### Exercise: band gap, mean nearest-neighbour distance and density for a set of crystals that contain zinc

Consider the following 8 crystals that contain zinc. Their band gap, mean nearest-neighbour distance and density were calculated using SIESTA 5.4.2 at the LDA level, and the results are given in the table. The mean atomic mass column is obtained from the formula alone, not from the computed results.

```
crystal           band gap (eV)  mean atomic mass (u)  mean nearest-neighbour distance (Å)  density (g/cm³)
Mg3ZnO4 (Pm-3m)           2.531                  25.3                                 2.10             4.56
MgZn2Ga2O6 (R3m)          1.465                  35.5                                 1.94             5.43
LiZnN (P4/nmm)            1.199                  28.8                                 2.12             4.86
Zn5TeSe3S (Imm2)          1.120                  72.3                                 2.43             5.32
ZnGeP2 (I-42d)            1.102                  50.0                                 2.34             4.23
LiZnN (P4_2/mmc)          0.253                  28.8                                 2.10             5.05
ZnHgO2 (R3m)              0.000                  74.5                                 1.98             9.12
CaZn4Cu (Cmmm)            0.000                  60.9                                 2.58             6.56
```

As a general tendency, where the density is higher, the mean atomic mass is higher too. Compare LiZnN (P4_2/mmc) with ZnGeP2. The density of LiZnN (P4_2/mmc) is higher (5.05 g/cm³ against 4.23 g/cm³), while its mean atomic mass is lower (28.8 u against 50.0 u). The lower density of ZnGeP2 compared with LiZnN (P4_2/mmc), despite its heavier atoms, comes from its larger volume per atom, 19.64 Å³ against 9.47 Å³. Density is mean atomic mass over volume per atom, so nothing more is needed to explain it.

With LDA, the calculated band gaps are generally smaller than measured ones.